Calculations with r2SCAN0 in VASP 6.6.1 gave the minimum direct gaps of 12 crystals that contain scandium, which the table reports. All calculations start from structures relaxed earlier with PBEsol. The calculations do not determine the mean atomic mass, which the formula gives.

| crystal | structure | minimum direct gap (eV) | mean atomic mass (u) |
|---|---|---|---|
| LiScO2 | Pnma | 7.149 | 21 |
| LiScO2 | I4_1/amd | 6.932 | 21 |
| NaScO2 | I4_1/amd | 6.462 | 25 |
| KScO2 | I4_1/amd | 5.403 | 29 |
| ScNbO4 | Pmn2_1 | 5.009 | 34 |
| ScNbO4 | P-4m2 | 4.665 | 34 |
| YScAlN3 | Imm2 | 3.326 | 34 |
| Sc3InN4 | Pm-3m | 2.784 | 38 |
| YScN2 | P4/mmm | 1.940 | 40 |
| ScTaO4 | Cmmm | 5.233 | 48 |
| ScTaO4 | P-4m2 | 5.505 | 48 |
| RbMg4ScAs4 | P2/m | 2.152 | 53 |

The mean atomic mass and the minimum direct gap tend to move in opposite directions: where the mean atomic mass is higher, the minimum direct gap is mostly smaller. ScTaO4 (P-4m2) and YScAlN3 depart from this tendency. The mean atomic mass of ScTaO4 (P-4m2) is higher (48 u against 34 u), but its minimum direct gap is larger (5.505 eV against 3.326 eV). Along LiScO2 (I4_1/amd) 6.932 eV, NaScO2 6.462 eV, KScO2 5.403 eV, only one element changes, each time to the next heavier member of its group, and the minimum direct gap drops with every step.